## Results for nickel vacancies: defect formation energy, maximum shift of a host atom and outward shift of the neighbours

Below are 10 nickel vacancies. For each, the defect formation energy, maximum shift of a host atom and outward shift of the neighbours were calculated. The calculations used SevenNet-l3i5 in SevenNet.

```
crystal     crystal structure                                                      defect  defect formation energy (eV)  max. shift of a host atom (Å)  mean outward shift of neighbours (Å)
NiTe2                    Pa-3                                Ni vacancy, cell of 23 atoms                           0.0                           0.08                                 0.064
Zn2NiCu                  Pmmm                                Ni vacancy, cell of 31 atoms                           0.8                           0.07                                −0.011
NiPt3              Cu3Au type                                Ni vacancy, cell of 31 atoms                           0.5                           0.01                                −0.012
Ni2Cu7                  P-31m                                Ni vacancy, cell of 26 atoms                           1.0                           0.03                                −0.014
FeNi4Pd2Pt               P4mm  Ni vacancy (next to 4 Ni, 4 Pd and 4 Pt), cell of 31 atoms                           1.0                           0.04                                −0.019
Fe2Ni3Pt3               P-4m2  Ni vacancy (next to 4 Fe, 4 Ni and 4 Pt), cell of 31 atoms                           1.5                           0.06                                −0.022
ScNiSb           half-Heusler                                Ni vacancy, cell of 23 atoms                           1.2                           0.08                                −0.031
NiS                 NiAs type                                Ni vacancy, cell of 35 atoms                          −0.1                           0.16                                −0.033
Ni2P                    P-62m                  Ni vacancy (4-fold site), cell of 26 atoms                           0.7                           0.15                                −0.078
AlNiCu2                 F-43m                                Ni vacancy, cell of 31 atoms                           0.8                           0.18                                −0.106
```

In most pairs of crystals, the one with the larger outward shift of the neighbours has the smaller maximum shift of a host atom. The Ni vacancy in NiTe2 is an exception. Its outward shift of the neighbours is larger than that of the Ni vacancy in FeNi4Pd2Pt, 0.064 Å against −0.019 Å. Yet its maximum shift of a host atom is larger, 0.08 Å against 0.04 Å. Of the crystals listed, 3 contain platinum. Their maximum shift of a host atom averages 0.04 Å, against 0.11 Å for the others. For the Ni vacancy in AlNiCu2, the maximum shift of a host atom is 0.18 Å. No other crystal here reaches that. At the other end stands the Ni vacancy in NiPt3, with 0.01 Å.

Defect energies refer to exchange of atoms with the pure elements. The defects are neutral.